The effective hole mass and effective electron mass of crystals with the zinc-blende structure

Listed below are the effective hole mass and effective electron mass of 9 crystals with the zinc-blende structure, as calculated in GPAW with GLLB-SC. The calculations were performed on crystal structures that had first been relaxed with PBE. Unlike the other columns, the mean atomic mass is not calculated but is determined by the formula alone.

\begin{tabular}{lrrr}
\hline
crystal & hole mass (mₑ) & electron mass (mₑ) & mean atomic mass (u) \\
\hline
GaAs & 0.07 & 0.027 & 72.32 \\
SiGe & 0.15 & 0.273 & 50.36 \\
InP & 0.16 & 0.067 & 72.90 \\
ZnTe & 0.20 & 0.092 & 96.49 \\
AlAs & 0.28 & 0.326 & 50.95 \\
SiC & 0.35 & 0.305 & 20.05 \\
AlP & 0.39 & 0.340 & 28.98 \\
MgTe & 0.50 & 0.207 & 75.95 \\
AlN & 0.72 & 0.412 & 20.49 \\
\hline
\end{tabular}

As a general tendency, rather than a rule, the crystals with a larger effective electron mass are also those with a larger effective hole mass. AlAs departs from this tendency: its effective electron mass is larger than that of MgTe (0.326 mₑ against 0.207 mₑ), yet its effective hole mass is smaller (0.28 mₑ against 0.50 mₑ). The effective electron mass decreases monotonically along AlN 0.412 mₑ, AlP 0.340 mₑ, AlAs 0.326 mₑ, a series in which one element descends a group of the periodic table. Among these crystals, the effective electron mass is largest for AlN (0.412 mₑ) and smallest for GaAs (0.027 mₑ).